# Results for point defects in crystals that contain silicon: density of states near the Fermi level and defect formation energy

Calculations with r2SCAN in the unnamed code yield the density of states near the Fermi level and defect formation energy for 15 point defects in crystals that contain silicon. These values make up the table.

| crystal | crystal structure | defect | DOS within 0.4 eV of the Fermi level (states/eV per atom) | defect formation energy (eV) |
|---|---|---|---|---|
| Ta2SiGe | Pmm2 | Ge vacancy, cell of 31 atoms | 0.416 | 2.135 |
| Ti3TaSi4 | Pmmm | Ta vacancy, cell of 31 atoms | 0.564 | 1.278 |
| Th2SiGe | Pmc2_1 | Th vacancy (next to 4 Ge and 3 Si), cell of 31 atoms | 0.625 | 3.471 |
| SiGe3Sn2 | P3m1 | Sn vacancy (site 2 of 2), cell of 23 atoms | 0.243 | 2.684 |
| LaIrSi3 | I4mm | Ir vacancy, cell of 44 atoms | 0.308 | 4.037 |
| NiSi | P2_13 | N interstitial, cell of 33 atoms | 0.308 | 1.582 |
| CoNiSi4 | P4/mmm | H interstitial, cell of 25 atoms | 0.142 | 1.195 |
| HfTiIr2Si4 | Pm | Si vacancy (site 4 of 4), cell of 31 atoms | 0.484 | 0.021 |
| Sc4Ir7Si6 | Im-3m | Ir vacancy (6-fold site), cell of 33 atoms | 0.442 | 5.715 |
| ThGaSi | I-4m2 | Si-on-Ga antisite, cell of 30 atoms | 0.603 | 0.122 |
| SiSn | Ama2 | H interstitial, cell of 49 atoms | 0.332 | 0.374 |
| Ti3WSi8 | Amm2 | Ti vacancy (site 2 of 2), cell of 35 atoms | 0.315 | 2.006 |
| Pt2SiGe | Pmc2_1 | Ge interstitial, cell of 33 atoms | 0.263 | 4.076 |
| TiNbSi4 | Amm2 | Si vacancy (site 2 of 4), cell of 29 atoms | 0.307 | −0.365 |
| Co4NiSi10 | C2/m | Si vacancy (site 3 of 5), cell of 44 atoms | 0.295 | 2.292 |

The density of states near the Fermi level does not follow the defect formation energy in any evident way. At 5.715 eV, the defect formation energy of the Ir vacancy in Sc4Ir7Si6 is the highest in the table. At the other end stands the Si vacancy in TiNbSi4, with −0.365 eV.

The defect energies are for neutral defects. They assume that atoms are exchanged with the pure elements.